Listed below are the outward shift of the neighbours and maximum shift of a host atom of 8 point defects in crystals that contain germanium. All values were obtained from MACE-MPA-0 calculations in MACE.

```
crystal    crystal structure                                                             defect  mean outward shift of neighbours (Å)  max. shift of a host atom (Å)
SiGe7                    R3m                                       Si vacancy, cell of 31 atoms                                -0.283                          0.648
MgGa2GeN4               Pmm2                                Ge-on-Ga antisite, cell of 32 atoms                                -0.065                          0.077
Si5GeSn2                Pmm2  Ge-on-Si antisite (next to 1 Ge, 2 Si and 1 Sn), cell of 32 atoms                                 0.042                          0.056
Sr2LiGe3                Pnnm                  Li-on-Ge antisite (4-fold site), cell of 48 atoms                                 0.058                          0.193
Ga2CdGeN4                I-4                                Ga-on-Ge antisite, cell of 32 atoms                                 0.068                          0.068
Mg2SiGeO6                 R3                         Mg vacancy (site 1 of 2), cell of 39 atoms                                 0.069                          0.244
Si2GeO6                   C2                                Ge-on-Si antisite, cell of 36 atoms                                 0.120                          0.184
Zn4SiGeO8                I-4                                Ge-on-Zn antisite, cell of 28 atoms                                 0.149                          0.474
```

Within this table, the outward shift of the neighbours cannot be inferred from the maximum shift of a host atom. The two show no clear trend. The Si vacancy in SiGe7 has the largest maximum shift of a host atom of all entries, 0.648 Å, while the Ge-on-Si antisite in Si5GeSn2 has the smallest maximum shift of a host atom, 0.056 Å.